Calculated formation energy, Young's modulus and elastic constant C33 of crystals of three elements

Here you'll find 7 crystals of three elements. For each, the formation energy, Young's modulus and elastic constant C33 were calculated with PW91 in VASP 6.6.1.

| crystal | formation energy (eV/atom) | Young's modulus (GPa) | C33 (GPa) |
|---|---|---|---|
| ScInN2 (P4/mmm) | -0.77 | 278.44 | 278 |
| HfSiC2 (P-4m2) | -0.04 | 122.52 | 275 |
| Si6GeSn (R3m) | 0.08 | 126.12 | 156 |
| Mg2AsH (P4/mmm) | -0.41 | 95.61 | 154 |
| Si7Ge8Sn (P-4m2) | 0.06 | 122.99 | 122 |
| ScInSe3 (P6_3/mmc) | -0.98 | 37.63 | 108 |
| SiSn2Pb (P-4m2) | 0.22 | 49.20 | 58 |

In most cases, the crystals with a higher Young's modulus also show a higher elastic constant C33. Si6GeSn doesn't follow this tendency: its Young's modulus is higher than that of HfSiC2 (126.12 GPa against 122.52 GPa), yet its elastic constant C33 is lower (156 GPa against 275 GPa). HfSiC2 and Si7Ge8Sn nearly match in Young's modulus (122.52 GPa and 122.99 GPa), while their values of elastic constant C33, 275 GPa and 122 GPa, are clearly apart. The mean elastic constant C33 is 112 GPa across the 3 crystals that contain tin, compared with 204 GPa across the others.